The following table gives maximum zone-centre phonon frequency without LO shift and mean nearest-neighbour distance for 12 crystals of space group P-6m2. The values were obtained with PET-OMAD-S, as implemented in UPET.

```
crystal     max. phonon at Γ, no LO shift (cm⁻¹)  mean nearest-neighbour distance (Å)
TiSiO4                                      1185                               1.6656
Sc2ZrS2N2                                    696                               2.3382
Ta6AlSnC4                                    643                               2.3015
NbAlC2                                       578                               2.1886
Zr4AlCdC2                                    576                               2.4801
Zn3AlAs2P                                    391                               2.4405
SrAlGe                                       356                               2.7816
LiCuAg2Se2                                   352                               2.6629
ScTi6Mo                                      278                               2.8514
K10IN3                                       266                               2.8779
LuMg6Sc                                      251                               3.1583
AlInSn4N2                                    214                               2.5750
```

The mean nearest-neighbour distance ranges from 1.6656 Å for TiSiO4 to 3.1583 Å for LuMg6Sc. As a tendency, the mean nearest-neighbour distance is smaller for the crystals with a higher maximum zone-centre phonon frequency without LO shift. ScTi6Mo does not follow this tendency: its maximum zone-centre phonon frequency without LO shift is higher than that of AlInSn4N2 (278 cm⁻¹ compared with 214 cm⁻¹), yet its mean nearest-neighbour distance is larger (2.8514 Å compared with 2.5750 Å).